## Computed ionisation energy and minimum direct gap for films that contain arsenic

We collect here the ionisation energy and minimum direct gap of 10 films that contain arsenic. PBEsol+D3(BJ) calculations in VASP 6.6.1 provide every value. Before these calculations, the crystal structures had been relaxed with PBEsol.

```
crystal	crystal structure	film	ionisation energy (eV)	minimum direct gap (eV)
GaInBiAs(11-20)	R3m	11.0 Å	4.40	0.315
AlGaAsN(11-20)	P3m1	10.6 Å	4.48	0.338
Al3InSb3As(11-20)	R3m	17.3 Å	4.71	0.445
In2AsN(11-20)	P3m1	7.7 Å	4.93	0.482
CdAs(010)	Pbca	11.7 Å	4.63	0.527
AlGa3In2As6(10-10)	P31m	18.4 Å	4.87	0.680
Cd2AsBr(11-20)	P3m1	8.9 Å	5.18	0.822
GaAs(110)	zinc blende	10.0 Å	4.93	1.004
InBAsP(11-20)	P3m1	3.7 Å	5.38	1.067
GaAlAs2(010)	Pmc2_1	13.8 Å	5.10	1.175
```

At the top of the range in ionisation energy stands InBAsP(11-20) with 5.38 eV. At the bottom stands GaInBiAs(11-20) with 4.40 eV. The minimum direct gap and the ionisation energy mostly rise together in this table. Compare AlGa3In2As6(10-10) with In2AsN(11-20): the minimum direct gap of AlGa3In2As6(10-10), 0.680 eV, exceeds that of In2AsN(11-20), 0.482 eV, yet the ionisation energy of AlGa3In2As6(10-10), 4.87 eV, is lower than the 4.93 eV of In2AsN(11-20).